Comparing crystals of space group Fm-3m that contain oxygen by band gap, formation energy and mean nearest-neighbour distance

The table below lists the band gap, formation energy and mean nearest-neighbour distance of 18 crystals of space group Fm-3m that contain oxygen, all calculated with PBEsol in VASP.

| crystal | band gap (eV) | formation energy (eV/atom) | mean nearest-neighbour distance (Å) |
|---|---|---|---|
| La2ScAlO6 | 3.151 | -3.4707 | 2.061 |
| Sr2TiNbO6 | 0.000 | -3.1528 | 2.135 |
| NaLaZr2O6 | 2.680 | -3.1502 | 2.222 |
| NaLaTi2O6 | 1.772 | -3.1248 | 2.089 |
| CaZrTi2O6 | 0.000 | -2.8469 | 2.069 |
| Pr2TiZnO6 | 0.000 | -2.8436 | 2.078 |
| Sr2ScReO6 | 0.000 | -2.7606 | 2.132 |
| Sr2TiPbO6 | 1.924 | -2.4832 | 2.142 |
| ZrTiGe2O6 | 1.652 | -2.1127 | 2.108 |
| Sr2FeTeO6 | 0.000 | -2.0139 | 2.163 |
| Sr2CuSbO6 | 0.000 | -1.9126 | 2.126 |
| LiInW2O6 | 0.000 | -1.8760 | 2.123 |
| Rb2NbBiO6 | 0.168 | -1.8661 | 2.187 |
| SrCaRu2O6 | 0.000 | -1.8372 | 2.107 |
| Na6Se2ClO8F | 3.809 | -1.6174 | 1.973 |
| CoPb2TeO6 | 0.000 | -1.0780 | 2.129 |
| SrCd2IrO6 | 0.000 | -0.9599 | 2.137 |
| SrInPb2O6 | 0.000 | -0.8798 | 2.265 |

Knowing the formation energy of a crystal in this table tells one little about its mean nearest-neighbour distance. Of all the crystals here, SrInPb2O6 has the largest mean nearest-neighbour distance, at 2.265 Å, and Na6Se2ClO8F the smallest mean nearest-neighbour distance, at 1.973 Å.